# Crystals of space group R-3m that contain carbon: density and volume per atom

The table lists the density and volume per atom of 18 crystals of space group R-3m that contain carbon, as calculated with PBE in VASP. Values of the mean atomic mass derive from the formula rather than from the calculations.

| crystal | density (g/cm³) | mean atomic mass (u) | volume per atom (Å³) |
|---|---|---|---|
| Li4SiC2 | 1.61 | 11.4 | 11.75 |
| B3C | 2.20 | 11.1 | 8.40 |
| B6C | 2.34 | 11.0 | 7.79 |
| BeC2 | 2.85 | 11.0 | 6.41 |
| Si2C3 | 2.94 | 18.4 | 10.43 |
| PC2 | 2.94 | 18.3 | 10.35 |
| Si3C4 | 2.94 | 18.9 | 10.65 |
| Al3C2 | 3.04 | 21.0 | 11.48 |
| MgSiC2 | 3.15 | 19.1 | 10.06 |
| Sr2C | 3.15 | 62.4 | 32.87 |
| Y2MgC2 | 3.99 | 45.2 | 18.81 |
| TiC | 4.89 | 29.9 | 10.17 |
| SnC2 | 5.79 | 47.6 | 13.65 |
| Zr2C | 6.22 | 64.8 | 17.31 |
| HfC5 | 7.00 | 39.8 | 9.43 |
| Ta2C3 | 9.39 | 79.6 | 14.07 |
| HfMoC2 | 10.94 | 74.6 | 11.33 |
| Hf8C4N3 | 12.98 | 101.2 | 12.95 |

The mean atomic mass mostly increases along with the volume per atom. This does not hold for Li4SiC2 and HfC5. The volume per atom of Li4SiC2 is larger, 11.75 Å³ against 9.43 Å³, while its mean atomic mass is lower, 11.4 u against 39.8 u. Despite almost equal values of volume per atom, 11.48 Å³ for Al3C2 and 11.33 Å³ for HfMoC2, the mean atomic mass is 21.0 u for the one and 74.6 u for the other. The volume per atom ranges from 6.41 Å³ for BeC2 to 32.87 Å³ for Sr2C.